# Summary of calculated maximum zone-centre phonon frequency without LO shift, minimum optical phonon frequency and lattice parameter c in crystals of the NiAs type

For 6 crystals of the NiAs type, the table gives the maximum zone-centre phonon frequency without LO shift, minimum optical phonon frequency and lattice parameter c. These are calculated values, obtained with AM05 in SIESTA 5.4.2.

| crystal | max. phonon at Γ, no LO shift (cm⁻¹) | min. optical phonon at Γ (cm⁻¹) | c (Å) |
|---|---|---|---|
| NiAs | 318 | 124 | 4.957 |
| NiBi | 206 | 95 | 5.144 |
| NiSb | 288 | 138 | 5.074 |
| CoBi | 239 | 111 | 5.235 |
| PbTe | 114 | 28 | 7.935 |
| NiP | 355 | 112 | 4.818 |

The lattice parameter c spans from 4.818 Å for NiP to 7.935 Å for PbTe. In general, crystals with a larger lattice parameter c have a lower maximum zone-centre phonon frequency without LO shift, although the relation is only approximate. The trend does not hold for CoBi and NiBi. With 5.235 Å against 5.144 Å, CoBi has the larger lattice parameter c, and still its maximum zone-centre phonon frequency without LO shift, at 239 cm⁻¹, is higher than that of NiBi, at 206 cm⁻¹. Along NiP 4.818 Å, NiAs 4.957 Å, NiSb 5.074 Å, NiBi 5.144 Å, where one element moves down its group and the rest stays the same, the lattice parameter c goes up at every step.